The band gaps of crystals of three elements

None of the numbers below were measured. The band gaps of these 10 crystals of three elements were calculated with PBE in FLEUR MaX-R8.1. Before these calculations, the structures had been relaxed with PBEsol. The average atomic mass comes from the chemical formula rather than from the calculations.

```json
[
  {"crystal": "TaCo6Mo (P4/mmm)", "band gap (eV)": 0.0, "mean atomic mass (u)": 78.8},
  {"crystal": "Sc2ZnO4 (spinel)", "band gap (eV)": 3.1, "mean atomic mass (u)": 31.3},
  {"crystal": "TiTa2C3 (C2/m)", "band gap (eV)": 0.0, "mean atomic mass (u)": 74.3},
  {"crystal": "TaSbO4 (Cmmm)", "band gap (eV)": 0.9, "mean atomic mass (u)": 61.1},
  {"crystal": "ZrTaC2 (R-3m)", "band gap (eV)": 0.0, "mean atomic mass (u)": 74.0},
  {"crystal": "FeNiPt2 (P4/mmm)", "band gap (eV)": 0.0, "mean atomic mass (u)": 126.2},
  {"crystal": "CaCdF4 (Cmmm)", "band gap (eV)": 4.6, "mean atomic mass (u)": 38.1},
  {"crystal": "Zn6Ni5Au (Pmmm)", "band gap (eV)": 0.0, "mean atomic mass (u)": 73.6},
  {"crystal": "LiYS2 (R-3m)", "band gap (eV)": 1.8, "mean atomic mass (u)": 40.0},
  {"crystal": "Cd4SeS3 (Pm)", "band gap (eV)": 1.0, "mean atomic mass (u)": 78.1}
]
```

The band gap generally moves against the mean atomic mass. Crystals with a higher mean atomic mass mostly show a smaller band gap, even if not all of them do. Compare Cd4SeS3 with Zn6Ni5Au. Cd4SeS3 has a higher mean atomic mass, 78.1 u against 73.6 u, and still its band gap, at 1.0 eV, is larger than that of Zn6Ni5Au, at 0.0 eV. On average, the band gap is 0.2 eV for the 4 crystals that contain tantalum and 1.8 eV for the others.